Calculated substitution energy, change in volume per atom, distance to the site's neighbours and density of states near the Fermi level of point defects in crystals that contain molybdenum

With PBEsol in GPAW 26.7.0, the substitution energy, change in volume per atom, distance to the site's neighbours and density of states near the Fermi level were calculated for 12 point defects in crystals that contain molybdenum. The table collects the results.

| crystal | crystal structure | defect | substitution energy (eV) | change in volume (%) | mean distance to neighbours (Å) | DOS within 0.4 eV of the Fermi level (states/eV per atom) |
|---|---|---|---|---|---|---|
| Al5CuWMo | P4/mmm | Co-doped, cell of 32 atoms | -0.2 | -0.92 | 2.737 | 0.23 |
| ZrMo2 | cubic Laves | Mn-doped, cell of 24 atoms | 0.1 | -1.26 | 2.596 | 0.67 |
| TiMo | CsCl type | V-doped, cell of 32 atoms | 0.2 | -0.18 | 2.712 | 1.47 |
| MoC | P6_3/mmc | V-doped, cell of 32 atoms | 0.3 | -0.59 | 2.150 | 0.46 |
| MoN | P6_3mc | C-doped, cell of 32 atoms | 1.1 | 0.21 | 2.147 | 0.43 |
| Al10WMo | P312 | Hg-doped, cell of 36 atoms | 1.3 | 1.16 | 2.826 | 0.21 |
| Mo5SiB2 | I4/mcm | C-doped, cell of 32 atoms | 1.5 | -0.35 | 2.313 | 0.62 |
| AlMoB | Cmcm | Sn-doped, cell of 30 atoms | 1.7 | 1.74 | 2.471 | 0.26 |
| NbMoB4 | P6/mmm | W-doped, cell of 24 atoms | 1.9 | -0.56 | 2.403 | 0.41 |
| MoP | WC type | Cl-doped, cell of 36 atoms | 2.9 | 0.26 | 2.471 | 0.43 |
| MoGe2 | I4/mmm | Pb-doped, +1% biaxial strain in the (001) plane, cell of 27 atoms | 4.7 | 2.68 | 2.857 | 0.33 |
| WMoSi4 | I4_1/amd | Pb-doped, cell of 24 atoms | 7.8 | 5.72 | 2.812 | 0.34 |

Across the table, a higher substitution energy is mostly found in crystals whose change in volume per atom is larger. Against this tendency, C-doped MoN has a larger change in volume per atom than W-doped NbMoB4 (0.21 % against -0.56 %) but a lower substitution energy (1.1 eV against 1.9 eV). Likewise, Sn-doped AlMoB has a larger change in volume per atom than Cl-doped MoP (1.74 % and 0.26 %, respectively), while its substitution energy is lower than that of Cl-doped MoP (1.7 eV against 2.9 eV). Averaged over the 3 crystals that contain tungsten, the change in volume per atom is 1.99 %, against 0.22 % for the rest.

All defects are taken as neutral. Their energies refer to exchange of atoms with the pure elements.